Survey of point defects in crystals that contain magnesium: change in volume per atom and distance to the site's neighbours

For 14 point defects in crystals that contain magnesium, the change in volume per atom and distance to the site's neighbours were calculated with SevenNet-0+D3(BJ), using SevenNet 0.13.0. The table collects the results.

| crystal | crystal structure | defect | change in volume (%) | mean distance to neighbours (Å) |
|---|---|---|---|---|
| Mg2Si2AsP3 | C2 | Te-doped, cell of 32 atoms | 2.1 | 2.694 |
| MgTe | wurtzite | Br-doped, cell of 36 atoms | -0.9 | 2.688 |
| MgCl2 | R-3m | 6.25% Se, +2% biaxial strain in the (0001) plane | -0.4 | 2.684 |
| MgIn4HgS8 | F-43m | Au-doped, cell of 56 atoms | -0.8 | 2.437 |
| CaMgSi2O6 | C2/c | Bi-doped, cell of 40 atoms | 6.2 | 2.350 |
| Mg2OsH6 | Fm-3m | Na-doped, cell of 36 atoms | 1.3 | 2.344 |
| MgZnCl4 | P-4m2 | Li-doped, cell of 24 atoms | -2.1 | 2.343 |
| MgO | rock salt | Ag-doped, cell of 32 atoms | 2.9 | 2.248 |
| MgVO2 | C2/m | Y-doped, cell of 32 atoms | 4.1 | 2.245 |
| Mg2SiSnN4 | I-4 | Cu-doped, cell of 32 atoms | -0.6 | 2.099 |
| MgZnO2 | R-3m | N-doped, −1.5% biaxial strain in the (0001) plane, cell of 52 atoms | -0.1 | 2.073 |
| MgZn2CdO4 | R3m | 6.25% N, +0.75% biaxial strain in the (0001) plane | -0.2 | 1.983 |
| Mg2TiO4 | Imma | Al-doped, cell of 28 atoms | -1.3 | 1.820 |
| MgO2 | Pa-3 | 6.25% Cl | 3.5 | 1.767 |

Sorting by change in volume per atom leaves the distance to the site's neighbours without a recognisable pattern. The largest distance to the site's neighbours belongs to Te-doped Mg2Si2AsP3 (2.694 Å), the smallest distance to the site's neighbours to MgO2 with 6.25% Cl (1.767 Å).